## Films with (100) faces compared by surface energy and mean nearest-neighbour distance

The following 11 films with (100) faces were calculated with MACE-MPA-0, using MACE 0.3.16. For each crystal the table shows the surface energy and mean nearest-neighbour distance.

| crystal | crystal structure | film | surface energy (J/m²) | mean nearest-neighbour distance (Å) |
|---|---|---|---|---|
| LaNi2Ge2(100) | I4/mmm | 4.2 Å | 1.121 | 2.44 |
| ZrHfO4(100) | P2_1 | 5.1 Å | 1.217 | 2.05 |
| Ti4CN(100) | I-4m2 | 4.2 Å | 2.013 | 2.01 |
| CoCu(100) | P4/nmm | 7.1 Å | 1.814 | 2.42 |
| Mg2AlAgS4(100) | I-42m | 8.5 Å | 0.844 | 2.31 |
| RbAuI3(100) | C2/m | 11.7 Å | 0.088 | 2.89 |
| SrRuO3(100) | Pnma | 8.2 Å | 1.149 | 2.06 |
| SnSiO4(100) | I-4 | 13.1 Å | 0.701 | 1.70 |
| Ni6Pt(100) | C2/m | 10.0 Å | 2.692 | 2.46 |
| YSc4N5(100) | C2/m | 4.7 Å | 2.580 | 2.04 |
| WP2(100) | C2/m | 11.1 Å | 1.613 | 2.41 |

Knowing the mean nearest-neighbour distance of a crystal in this table tells you little about its surface energy. Looking at the mean nearest-neighbour distance column, the largest value is 2.89 Å for RbAuI3(100) and the smallest is 1.70 Å for SnSiO4(100). With mean nearest-neighbour distances of 2.06 Å and 2.04 Å, SrRuO3(100) and YSc4N5(100) are hardly different in this respect. Their surface energies, 1.149 J/m² and 2.580 J/m², are clearly apart.